**Density, formation energy and volume per atom of crystals that contain nickel**

The table lists the density, formation energy and volume per atom of 11 crystals that contain nickel. We calculate all values with MACE-MPA-0 in MACE 0.3.16.

| crystal | density (g/cm³) | formation energy (eV/atom) | volume per atom (Å³) |
|---|---|---|---|
| NiPd (CsCl type) | 10.26 | 0.08 | 13.357 |
| Fe2Co2Ni2PdPt (R3m) | 10.58 | 0.02 | 12.716 |
| InNiSn (I4/mmm) | 8.03 | -0.10 | 20.138 |
| NiSi (Pnma) | 5.97 | -0.51 | 12.076 |
| TiFeCoNi (Pmm2) | 7.44 | -0.19 | 12.342 |
| InNi2Cu (P4/mmm) | 9.15 | -0.06 | 13.412 |
| CrNi2B3 (Amm2) | 6.91 | -0.26 | 8.087 |
| Al5NiCuPt2 (P3m1) | 7.18 | -0.51 | 16.634 |
| Ti2NiSi6 (Immm) | 3.89 | -0.29 | 15.321 |
| Co6NiRu (Pm) | 9.34 | 0.09 | 11.411 |
| Al6CoNi (P-6m2) | 4.14 | -0.36 | 14.006 |

Most crystals follow one pattern here: the higher the density, the higher the formation energy. The trend breaks for Al5NiCuPt2 and Ti2NiSi6. Although the density of Al5NiCuPt2 is higher (7.18 g/cm³, compared with 3.89 g/cm³ for Ti2NiSi6), the formation energy of Al5NiCuPt2 is lower (-0.51 eV/atom, compared with -0.29 eV/atom).